### Density and volume per atom, calculated for crystals that contain caesium

The table lists the density and volume per atom of 8 crystals that contain caesium, calculated with PBEsol in VASP. The mean atomic mass column follows directly from each formula and was not calculated.

```
crystal       structure  density (g/cm³)  mean atomic mass (u)  volume per atom (Å³)
CsH         zinc blende            2.774                    67                  40.1
CsN            wurtzite            3.971                    73                  30.7
CsK3              Fm-3m            1.293                    63                  80.3
Cs2InAgBr6        Fm-3m            4.950                    97                  32.5
CsRe        zinc blende            8.768                   160                  30.2
CsN              P4/mmm            5.256                    73                  23.2
Cs2RbAlBr6        Fm-3m            3.899                    86                  36.5
CsI                  Pm            4.530                   130                  47.6
```

Where the density is higher, the volume per atom is mostly smaller. CsI and Cs2RbAlBr6 run against this: CsI has the higher density (4.530 g/cm³ against 3.899 g/cm³), yet its volume per atom is larger, 47.6 Å³ against 36.5 Å³. Mean atomic mass explains it: 130 u for CsI against 86 u for Cs2RbAlBr6. As density is that mass divided by the volume per atom, this outweighs the larger volume per atom of CsI. The volume per atom of CsK3 is the largest in the table, at 80.3 Å³, and that of CsN (P4/mmm) the smallest, at 23.2 Å³.